Change in volume per atom and maximum gap near the Fermi level of tin-doped crystals that contain antimony

We calculated the change in volume per atom and maximum gap near the Fermi level of 13 tin-doped crystals that contain antimony. The method was PBE, and the program was VASP 6.6.1.

```
crystal	crystal structure	defect	change in volume (%)	max. gap near the Fermi level (eV)
InAlSb2	R3m	Sn-doped, cell of 28 atoms	-0.075	0.2
AlGaSbP	I2_12_12_1	Sn-doped, cell of 32 atoms	1.883	0.2
GaAlSb2	P-4m2	Sn-doped, cell of 32 atoms	0.061	0.3
Al2SbP	P-4m2	Sn-doped, cell of 32 atoms	0.033	0.3
AlNi2SbO6	R3	Sn-doped, cell of 40 atoms	3.676	0.4
AlSb	wurtzite	Sn-doped, cell of 36 atoms	1.557	0.4
Al6Sb2As3P	Cm	Sn-doped, cell of 24 atoms	2.230	0.4
Al2SbAs	P-4m2	Sn-doped, cell of 32 atoms	1.938	0.4
Al3SbAs2	P3m1	Sn-doped, cell of 24 atoms	2.141	0.4
Al4InSb5	R3m	Sn-doped, cell of 30 atoms	-0.063	0.6
Al3GaSb2P2	P-4m2	Sn-doped, cell of 32 atoms	2.322	0.6
B2SbAs	R3m	Sn-doped, cell of 28 atoms	-0.144	0.7
TaSbO5	Pm	Sn-doped, cell of 28 atoms	1.385	1.3
```

For these crystals, the maximum gap near the Fermi level and the change in volume per atom do not seem to be related. The change in volume per atom is largest for Sn-doped AlNi2SbO6 (3.676 %) and smallest for Sn-doped B2SbAs (-0.144 %).